Overview of the calculated band gaps of crystals of space group Pmm2 that contain oxygen

The table reports band gaps for 9 crystals of space group Pmm2 that contain oxygen. These values were not measured but calculated, with LDA in GPAW. No calculation is required for the mean atomic mass, which is determined by the formula.

```
crystal,mean atomic mass (u),band gap (eV)
Hf3SnO8,65.2,2.80
ScNbPb2O6,64.8,2.25
ZrHf3O8,62.9,4.29
Hf3SiO8,57.6,2.74
ZrHf2NbO8,55.8,0.00
Zr2HfTiO8,44.7,2.73
Zr2TiGeO8,35.9,2.02
Zr3SiO8,35.8,2.91
Mg2TiSnO6,31.1,2.41
```

The band gap is largest for ZrHf3O8 (4.29 eV) and smallest for ZrHf2NbO8 (0.00 eV). Within this set, the mean atomic mass cannot be inferred from the band gap, as no clear trend connects the two.

As is common for LDA, the calculated band gaps are expected to be smaller than measured ones.